**Results for crystals that contain sulfur: transverse speed of sound and elastic constant C44**

The table lists the transverse speed of sound and elastic constant C44 of 9 crystals that contain sulfur, calculated with PET-OMAD-S in UPET.

| crystal | structure | transverse speed of sound (km/s) | C44 (GPa) |
|---|---|---|---|
| ZnHgS2 | P4/mmm | 2.086 | 32.26 |
| Hg4PbSe2S3 | I4mm | 1.521 | 16.52 |
| CdS | NiAs type | 1.621 | 8.28 |
| MgCdSeS | P3m1 | 1.873 | 12.46 |
| CuInS2 | P-4m2 | 2.205 | 32.28 |
| Pb3SeS2 | I4/mmm | 1.734 | 11.18 |
| CsBiS2 | R-3m | 1.995 | 27.00 |
| GaInCu2S4 | I-42m | 2.423 | 39.45 |
| ZnIn4As4S | R3m | 2.124 | 20.94 |

The highest elastic constant C44 belongs to GaInCu2S4 (39.45 GPa), the lowest to CdS (8.28 GPa). In most cases, the transverse speed of sound is higher where the elastic constant C44 is higher. Hg4PbSe2S3 departs from this trend: its elastic constant C44 of 16.52 GPa exceeds the 11.18 GPa of Pb3SeS2, yet its transverse speed of sound of 1.521 km/s is lower than the 1.734 km/s of Pb3SeS2. Not all of these crystals are known to be synthesisable, and calculations alone cannot settle the question. Some exist only on paper.